# Calculated layer spacing and interlayer binding energy of sheets that contain selenium

Listed below are 9 sheets that contain selenium with their layer spacing and interlayer binding energy. The values were calculated in UPET at the PET-OMat-S+D3(BJ) level.

```
crystal,form,layer spacing (Å),binding energy of the two layers (J/m²)
Al2TeSe,"turned 180°, Se over Te",8.919,0.185
BiAsTeSe2,"turned 180°, Te over Se",10.496,0.210
GaSe,"turned 180°, Se over a hollow",7.891,0.283
TiSe2,"turned 180°, Se over Se",6.697,0.294
SnSeS,"turned 180°, Se over Se",5.978,0.324
GeSeS,"turned 180°, S over Ge",5.930,0.328
Bi2Se3,"parallel, Se over Bi",9.693,0.333
Bi2TeSe2,"parallel, Se over Te",9.786,0.340
Sb2Te2Se,"parallel, Se over Sb",10.034,0.359
```

No crystal in the table had an interlayer binding energy above that of Sb2Te2Se, which was 0.359 J/m², or below that of Al2TeSe, which was 0.185 J/m². The layer spacings did not follow the interlayer binding energies in any clear way.